## Crystals that contain thulium compared by maximum atomic spin moments

None of the numbers in this table were measured. They are the maximum atomic spin moments of 7 crystals that contain thulium, computed with r2SCAN in VASP 6.6.1. The crystal structures used here had been relaxed beforehand with a different method, PBE. Unlike the other columns, the mean atomic mass requires no calculation of the crystal. The formula alone fixes it.

| crystal | structure | mean atomic mass (u) | max. spin moment of an atom (μB) |
|---|---|---|---|
| TmVO4 | I4_1/amd | 47.3 | 1.91 |
| NaTmO2 | I4_1/amd | 56.0 | 1.89 |
| TmMg | CsCl type | 96.6 | 1.46 |
| TmAu | CsCl type | 182.9 | 1.49 |
| TmCd | CsCl type | 140.7 | 1.46 |
| TmN | rock salt | 91.5 | 1.79 |
| TmHg | CsCl type | 184.8 | 1.45 |

As a rule of thumb, the maximum atomic spin moment runs against the mean atomic mass here. A crystal whose mean atomic mass is higher mostly has a maximum atomic spin moment that is smaller. The tendency does not hold everywhere. Compared with TmMg, TmAu has a higher mean atomic mass (182.9 u against 96.6 u) but a larger maximum atomic spin moment (1.49 μB against 1.46 μB). No crystal here exceeds TmVO4 in maximum atomic spin moment, which reaches 1.91 μB, and none falls below TmHg, at 1.45 μB.